## Crystals that contain indium: volume per atom and density

None of the values below were measured. The volume per atom and density of these 8 crystals that contain indium were calculated with LDA in the unnamed plane-wave code. The column for mean atomic mass is the exception here: it is read off the formula, not computed.

| crystal | volume per atom (Å³) | density (g/cm³) | mean atomic mass (u) |
|---|---|---|---|
| InTe (rock salt) | 28.4 | 7.09 | 121 |
| AgInTe2 (chalcopyrite) | 31.9 | 6.22 | 119 |
| In3Se (Cu3Au type) | 24.5 | 7.17 | 106 |
| In3As (Cu3Au type) | 23.2 | 7.50 | 105 |
| InSe2 (P4/nmm) | 22.3 | 6.78 | 91 |
| ScInCu4 (F-43m) | 13.6 | 8.42 | 69 |
| InP3 (R-3m) | 19.1 | 4.51 | 52 |
| InF3 (R-3c) | 13.6 | 5.25 | 43 |

By and large, the larger the volume per atom, the higher the mean atomic mass. AgInTe2 and InTe go against this tendency. AgInTe2 has the larger volume per atom (31.9 Å³ against 28.4 Å³), yet its mean atomic mass is lower than that of InTe: 119 u compared with 121 u.